The following 10 crystals of space group P-43m that contain sulfur were calculated with PBE in FLEUR MaX-R8.1. The table gives their band gaps. Before the present calculations, each structure was relaxed with PBEsol. Mean atomic masses are taken from the chemical formulas, not from the calculations.

```
crystal  mean atomic mass (u)  band gap (eV)
Be4SeS3                  26.4          2.605
Mg4Se3S                  45.8          2.757
MnCoS                    48.6          0.000
NbCu3S4                  51.5          1.675
Zn3CdS4                  54.6          1.860
Zn4Se3S                  66.3          1.522
Cd4Se3S                  89.8          0.724
Cd4Te3S                 108.1          0.633
Hg4SeS3                 122.2          0.000
Hg4Se3S                 133.9          0.000
```

Moving down the group in Zn4Se3S 1.522 eV, Cd4Se3S 0.724 eV, Hg4Se3S 0.000 eV, the band gap drops steadily. The band gap mostly decreases as the mean atomic mass increases, with some exceptions. Compare Zn4Se3S and MnCoS: the mean atomic mass is 66.3 u for Zn4Se3S and 48.6 u for MnCoS, so Zn4Se3S has the higher mean atomic mass. Its band gap is nevertheless larger, at 1.522 eV against 0.000 eV.